Results for mercury-doped crystals: maximum gap near the Fermi level and maximum atomic spin moment

For 15 mercury-doped crystals, maximum gap near the Fermi level and maximum atomic spin moment were calculated with HSE06 using VASP. The results are given below. Atomic positions and cell parameters were taken from a preceding r2SCAN relaxation.

| crystal | crystal structure | defect | max. gap near the Fermi level (eV) | max. spin moment of an atom (μB) |
|---|---|---|---|---|
| LaGaO3 | R-3c | Hg-doped, cell of 30 atoms | 3.329 | 0.2 |
| AlAgO2 | R-3m | Hg-doped, cell of 28 atoms | 2.021 | 0.1 |
| InGaZnO4 | R3m | Hg-doped, cell of 28 atoms | 1.653 | 0.2 |
| In2Si2O7 | C2/m | Hg-doped, cell of 33 atoms | 3.089 | 0.2 |
| Ga4CdO7 | C2/c | Hg-doped, cell of 24 atoms | 1.663 | 0.5 |
| Ga3InSe4 | – | Hg-doped, sheet, cell of 32 atoms | 1.587 | 0.1 |
| MgInAg2F7 | Imma | Hg-doped, cell of 44 atoms | 2.661 | 0.5 |
| Al2O3 | R-3c | Hg-doped, cell of 70 atoms | 5.102 | 0.2 |
| Sc3AlN4 | R-3m | Hg-doped, cell of 32 atoms | 0.669 | 0.1 |
| LiNbO3 | R-3 | Hg-doped, cell of 40 atoms | 3.698 | 0.4 |
| GaInO3 | P6_3/mmc | Hg-doped, cell of 40 atoms | 1.743 | 0.2 |
| Al2GaInN4 | P-42m | Hg-doped, cell of 32 atoms | 1.552 | 0.1 |
| Ga2Se3 | Cc | Hg-doped, cell of 50 atoms | 1.518 | 0.3 |
| AlIn2N3 | P3m1 | Hg-doped, cell of 24 atoms | 0.447 | 0.4 |
| AlAgS2 | I-42d | Hg-doped, cell of 32 atoms | 2.464 | 0.1 |

The largest value of maximum gap near the Fermi level is found for Hg-doped Al2O3, the smallest for Hg-doped AlIn2N3. The two values are 5.102 eV and 0.447 eV. Sorting the entries by maximum atomic spin moment does not produce any recognizable order in maximum gap near the Fermi level. The 3 crystals that contain nitrogen have a mean maximum gap near the Fermi level of 0.889 eV. The others have a mean of 2.544 eV.